Crystals that contain aluminium: formation energy, mean nearest-neighbour distance and maximum zone-centre phonon frequency without LO shift

Each row is one of 8 crystals that contain aluminium. The columns hold formation energy, mean nearest-neighbour distance and maximum zone-centre phonon frequency without LO shift. The values come from PET-OMat-S calculations run in UPET.

| crystal | structure | formation energy (eV/atom) | mean nearest-neighbour distance (Å) | max. phonon at Γ, no LO shift (cm⁻¹) |
|---|---|---|---|---|
| Al2Pt | I4/mmm | −0.712 | 2.579 | 427 |
| Y4AlGaSb6 | Pm | −0.556 | 2.871 | 302 |
| Al5Ga3As5N3 | Cm | −0.371 | 2.166 | 663 |
| ZrAlCu2 | Heusler | −0.364 | 2.701 | 252 |
| AlAuTe2 | I-42d | −0.299 | 2.695 | 292 |
| Al3In2As3N8 | Pm | −0.198 | 1.946 | 834 |
| AlNiRu2 | F-43m | −0.084 | 2.582 | 290 |
| Nb3AlAgMo3 | Pmm2 | 0.054 | 2.580 | 316 |

The formation energy ranges from −0.712 eV/atom for Al2Pt to 0.054 eV/atom for Nb3AlAgMo3. No clear trend links maximum zone-centre phonon frequency without LO shift and formation energy in these data.